Calculated energy above the bulk and minimum direct gap of sheets that contain tellurium

The following table gathers calculated values of the energy above the bulk and minimum direct gap for 13 sheets that contain tellurium. All of them come from r2SCAN+D3(BJ) calculations carried out in VASP.

```
crystal               form  energy above the bulk (J/m²)  minimum direct gap (eV)
Hg4TeSO8      single layer                          0.52                     2.78
W3MoTeS7      single layer                          0.43                     1.77
NbRhTe2Se2    single layer                          0.42                     0.31
Sc2BiSbTe6    single layer                          0.39                     1.35
Sc2Te2S           2 layers                          0.34                     0.30
Bi3SbTeSe3S2  single layer                          0.32                     1.37
Bi2Sb4Te9         2 layers                          0.32                     0.70
Bi3SbTe3Se3       2 layers                          0.32                     0.72
Bi3SbTe6          3 layers                          0.31                     0.68
BiSb5Te7Se2   single layer                          0.30                     1.03
Sn2TeSe2S     single layer                          0.28                     0.36
GaIn3Te4          2 layers                          0.25                     1.25
InTe              3 layers                          0.24                     1.23
```

The minimum direct gap is largest for Hg4TeSO8 (2.78 eV) and smallest for Sc2Te2S (0.30 eV). Knowing the energy above the bulk of a crystal here tells us little about its minimum direct gap, since the two do not appear to be related in any clear way.